This section reports the net spin moment per atom, degree of spin polarisation near the Fermi level and density of states near the Fermi level of 11 crystals that contain cobalt. The values were computed at the HSE06 level using the unnamed code. The mean atomic mass is not a calculated result. It follows directly from the chemical formula.

| crystal | net moment per atom (μB) | mean atomic mass (u) | degree of spin polarisation (%) | DOS within 0.2 eV of the Fermi level (states/eV per atom) |
|---|---|---|---|---|
| ZrCo (CsCl type) | 0.50 | 75.1 | 42.94 | 0.35 |
| MnCo (CsCl type) | 2.88 | 56.9 | 70.57 | 0.82 |
| MnCo2Ge (Heusler) | 1.35 | 61.4 | 23.96 | 0.44 |
| GaFeCo2 (Heusler) | 1.46 | 60.9 | 65.17 | 0.72 |
| TaCo5 (C2/m) | 1.41 | 79.3 | 47.22 | 0.27 |
| V2CoNi2Si4 (P3m1) | 0.27 | 43.4 | 66.29 | 0.27 |
| CoNiPd4Sn2 (Pmmm) | 0.23 | 97.6 | 3.84 | 0.26 |
| CoNiSe2 (R-3m) | 0.25 | 68.9 | 77.95 | 0.06 |
| Fe2CoSi (F-43m) | 1.64 | 49.7 | 58.07 | 0.60 |
| CoPtH6 (R-3) | 0.12 | 32.5 | 100.00 | 0.06 |
| MnCoIrGe (F-43m) | 1.29 | 94.7 | 43.08 | 0.24 |

The net spin moment per atom ranges from 0.12 μB for CoPtH6 to 2.88 μB for MnCo. Crystals with a higher density of states near the Fermi level tend to have a larger net spin moment per atom as well. The tendency does not hold for V2CoNi2Si4 and MnCoIrGe. Of the two, V2CoNi2Si4 has the higher density of states near the Fermi level, at 0.27 states/eV per atom compared with 0.24 states/eV per atom. Its net spin moment per atom, however, is smaller: 0.27 μB compared with 1.29 μB. Averaged over the 3 crystals that contain manganese, the net spin moment per atom is 1.84 μB. The remaining crystals average 0.73 μB.